Crystals of three elements, calculated formation energy, net spin moment per atom and volume per atom

For 12 crystals of three elements, formation energy, net spin moment per atom and volume per atom were calculated with PBE+U using VASP. The results are listed below. Mean atomic mass comes directly from the chemical formula, not from the calculations.

```
crystal   structure  formation energy (eV/atom)  net moment per atom (μB)  mean atomic mass (u)  volume per atom (Å³)
Eu2NbC2    P4_2/mnm                        0.05                       3.0                    84                 19.77
Mn2Te3O9     P6_3/m                       -1.60                       0.6                    45                 16.97
Cr2Ni2O7       C2/m                       -1.54                       0.5                    30                 11.99
V2PdO4         Imma                       -1.81                       0.3                    39                 11.91
EuSb2S4        Pnma                       -1.05                       1.0                    75                 24.66
GdAl2Ni9       R-3m                       -0.29                       0.5                    62                 12.83
CrPdO3         C2/c                       -1.31                       0.4                    41                 11.37
SrEu2As4       Fdd2                       -0.97                       2.0                    99                 28.47
Co3P2O9        I4cm                       -1.96                       0.2                    27                 13.25
KMn3F7         Imma                       -2.95                       0.0                    31                 14.73
Mn2NiF6    P4_2/mnm                       -2.76                       0.0                    31                 12.94
EuMoB2         Imma                        0.07                       1.7                    67                 16.58
```

The table shows a tendency for mean atomic mass to be higher where volume per atom is larger. The tendency does not hold for Co3P2O9 and CrPdO3. With volume per atom values of 13.25 Å³ and 11.37 Å³, the mean atomic mass of Co3P2O9 is lower: 27 u against 41 u.

For GdAl2Ni9 and Mn2NiF6, volume per atom is nearly equal at 12.83 Å³ and 12.94 Å³, while mean atomic mass differs clearly, 62 u against 31 u. The largest volume per atom in the table belongs to SrEu2As4 at 28.47 Å³, the smallest to CrPdO3 at 11.37 Å³.